**Computed formation energy, mean nearest-neighbour distance and density for crystals that contain indium**

The following table gives calculated values for 9 crystals that contain indium. The formation energy, mean nearest-neighbour distance and density were computed with PET-OMat-S, and all runs were performed with UPET 0.3.1.

```
crystal    structure  formation energy (eV/atom)  mean nearest-neighbour distance (Å)  density (g/cm³)
In2Ag         I4/mmm                        0.01                               3.0752            7.911
InBiSbAs         R3m                        0.10                               2.9871            7.607
Nb6InTl         Pm-3                        0.11                               2.7341            9.497
Na2InCuP2      P-4m2                       −0.27                               2.7276            3.930
In5Sb3P2         R3m                       −0.11                               2.7109            5.137
In4SbP3         P3m1                       −0.16                               2.6143            4.860
Zn3InAs2P      P-6m2                       −0.08                               2.5129            5.424
In3As2N         P3m1                        0.05                               2.4335            5.671
YSc2In2N5       R-3m                       −1.01                               2.3245            6.235
```

The table shows a tendency for density and formation energy to increase together, though not without exceptions. One departure from the trend concerns YSc2In2N5 and In5Sb3P2. With a density of 6.235 g/cm³, YSc2In2N5 lies above In5Sb3P2 at 5.137 g/cm³, but its formation energy, −1.01 eV/atom, is lower than that of In5Sb3P2, −0.11 eV/atom. At the upper end of the range, Nb6InTl reaches a formation energy of 0.11 eV/atom. At the lower end stands YSc2In2N5, with −1.01 eV/atom.